## Table of band gap and effective electron mass for crystals of space group Cm

The table lists the band gap and effective electron mass of 9 crystals of space group Cm, calculated with rSCAN in VASP. The geometries used here came from an earlier relaxation with PBEsol. The mean atomic mass needed no calculation beyond the formula.

| crystal | band gap (eV) | mean atomic mass (u) | electron mass (mₑ) |
|---|---|---|---|
| AlGa3In2AsP5 | 1.43 | 58.0 | 0.21 |
| NbVO5 | 1.91 | 32.0 | 1.36 |
| ScGa3O6 | 3.40 | 35.0 | 0.32 |
| GdGa3O6 | 2.78 | 46.2 | 0.29 |
| AlGa2P2N | 0.73 | 40.4 | 0.16 |
| In2SiGeO7 | 3.15 | 40.2 | 0.32 |
| Al3Ga3InAs7 | 1.31 | 66.4 | 0.08 |
| ZrWMoO8 | 3.16 | 45.4 | 0.89 |
| AlGa2SbP2 | 1.05 | 58.4 | 0.26 |

For band gap, the extremes were ScGa3O6 at 3.40 eV and AlGa2P2N at 0.73 eV. As a tendency, crystals with a larger effective electron mass also showed a larger band gap. One exception was NbVO5: its effective electron mass was larger than that of ScGa3O6 (1.36 mₑ against 0.32 mₑ), yet its band gap was smaller (1.91 eV against 3.40 eV). The mean band gap was 2.88 eV for the 5 crystals that contain oxygen, against 1.13 eV for the rest.